Using UPET and PET-MAD-S 1.6, the minimum optical phonon frequency, elastic constant C11 and bulk modulus were calculated for 18 crystals of space group R-3m. The results are tabulated below.

| crystal | min. optical phonon at Γ (cm⁻¹) | C11 (GPa) | bulk modulus (GPa) |
|---|---|---|---|
| ZrMoN2 | −128 | 358.1 | 248.1 |
| Y2ScInN4 | 97 | 328.6 | 168.7 |
| Ni3Sn2P2 | −27 | 135.7 | 99.9 |
| Ta6NbC7 | 61 | 425.2 | 248.9 |
| AlWN2 | 223 | 610.9 | 329.3 |
| CdSn2As2 | 60 | 88.6 | 49.4 |
| Zr2Nb2CN3 | 106 | 412.9 | 246.0 |
| Hf5SiN8 | 57 | 399.4 | 215.9 |
| Li | 112 | 23.8 | 13.4 |
| Ag3Au2 | 32 | 149.8 | 106.1 |
| Ca4Li2CdAg | 61 | 50.6 | 26.8 |
| Ti4MoC5 | 88 | 467.7 | 249.6 |
| MgAl2As2 | 84 | 120.5 | 65.9 |
| Zn6As3P | −47 | 112.0 | 70.4 |
| Ta2Nb2MoC5 | 75 | 423.0 | 260.8 |
| InAgCl2 | 39 | 35.7 | 32.6 |
| MgIn2As2 | 57 | 91.7 | 55.2 |
| CaP2C | 132 | 35.6 | 33.6 |

The highest elastic constant C11 in the table belongs to AlWN2 (610.9 GPa), and the lowest to Li (23.8 GPa). The bulk moduli and elastic constants C11 broadly follow each other: where the bulk modulus is higher, the elastic constant C11 is mostly higher too. The trend does not hold for CaP2C and Ca4Li2CdAg. Although the bulk modulus of CaP2C is higher (33.6 GPa compared with 26.8 GPa), its elastic constant C11 of 35.6 GPa is lower than the 50.6 GPa of Ca4Li2CdAg. A mean elastic constant C11 of 422.0 GPa is found for the 5 crystals that contain nitrogen, against 166.1 GPa for all other entries.

Where the table shows a negative phonon frequency, the frequency is in fact imaginary, which signals that the structure is not stable in this form.